For 10 point defects in crystals that contain germanium, the outward shift of the neighbours and density of states near the Fermi level were calculated with r2SCAN in the unnamed code, and the results are collected in the following table.

```
crystal     crystal structure                                                           defect  mean outward shift of neighbours (Å)  DOS within 0.4 eV of the Fermi level (states/eV per atom)
Ti8Si7Ge                 Pmmm                       Si vacancy (site 2 of 5), cell of 31 atoms                                   0.0                                                      0.614
W2MoSi5Ge                  Cm  Si vacancy (next to 1 Ge, 1 Mo, 4 Si and 4 W), cell of 26 atoms                                   0.0                                                      0.349
HfZn2Ge                P4/mmm                                     Ge vacancy, cell of 31 atoms                                  -0.1                                                      0.300
PdPtGe                     Pm                Pt-on-Pd antisite (site 1 of 3), cell of 27 atoms                                   0.0                                                      0.216
SiGe2Sn                Pmn2_1                                     Sn vacancy, cell of 31 atoms                                  -0.3                                                      0.201
Ir4SiGe3                   R3                              Ge-on-Si antisite, cell of 32 atoms                                   0.0                                                      0.181
WSiGe                      Cm              W vacancy (next to 8 Ge and 2 Si), cell of 35 atoms                                   0.0                                                      0.167
Si4GeC2                   R3m                       Si vacancy (site 7 of 8), cell of 41 atoms                                   0.5                                                      0.149
Si5Ge3SnC3                 Cm                       Si vacancy (site 1 of 5), cell of 23 atoms                                   0.2                                                      0.148
Si2Ge3Sn                 P3m1                              Ge-on-Sn antisite, cell of 24 atoms                                  -0.1                                                      0.041
```

The outward shift of the neighbours and the density of states near the Fermi level do not appear to be related in any clear way for the crystals listed here. The mean density of states near the Fermi level is 0.130 states/eV per atom among the 3 crystals that contain tin and 0.282 states/eV per atom among the remaining ones.